Table of films with (010) faces that contain tin with ionisation energy and band gap

Below are 15 films with (010) faces that contain tin with their ionisation energy and band gap. All values are calculated: PBEsol, run in GPAW.

| crystal | crystal structure | film | ionisation energy (eV) | band gap (eV) |
|---|---|---|---|---|
| Ge3SnTe2Se2(010) | Cm | 4.1 Å | 4.71 | 0.740 |
| SiGeSn(010) | Cm | 6.2 Å, H-capped | 4.71 | 1.399 |
| Si3Ge2Sn(010) | Imm2 | 6.0 Å, H-capped | 4.51 | 1.011 |
| GeSnN2(010) | Ima2 | 11.5 Å | 4.51 | 0.616 |
| SnSiO4(010) | Cmmm | 16.1 Å | 7.19 | 1.524 |
| Ge4SnTe5(010) | Cm | 8.4 Å | 4.56 | 0.470 |
| Si4GeSn(010) | Cm | 8.0 Å, H-capped | 4.67 | 1.119 |
| Ge2SnTe3(010) | Cm | 8.5 Å | 4.54 | 0.489 |
| Ge4SnTe3Se2(010) | Cm | 8.2 Å | 4.68 | 0.542 |
| Ge3Sn2Te3Se2(010) | Cm | 6.3 Å | 4.50 | 0.203 |
| HfSnS3(010) | Pnma | 3.7 Å | 6.27 | 2.005 |
| Si2GeSnC2(010) | Cm | 3.4 Å | 5.05 | 1.300 |
| SiSn(010) | Cm | 6.3 Å, H-capped | 4.57 | 1.271 |
| Si5Sn(010) | Imm2 | 11.9 Å, H-capped | 4.28 | 0.510 |
| MgCdSnO4(010) | – | 10 Å, Mg at the surface | 6.56 | 1.355 |

Where the ionisation energy is higher, the band gap is mostly larger as well. One exception: Ge3SnTe2Se2(010) has a higher ionisation energy than SiSn(010), 4.71 eV against 4.57 eV, but its band gap is smaller, 0.740 eV against 1.271 eV. I also find Ge4SnTe3Se2(010) and Si3Ge2Sn(010) out of line. With 4.68 eV for Ge4SnTe3Se2(010) and 4.51 eV for Si3Ge2Sn(010), Ge4SnTe3Se2(010) has the higher ionisation energy. Its band gap, 0.542 eV, is still smaller than that of Si3Ge2Sn(010), 1.011 eV.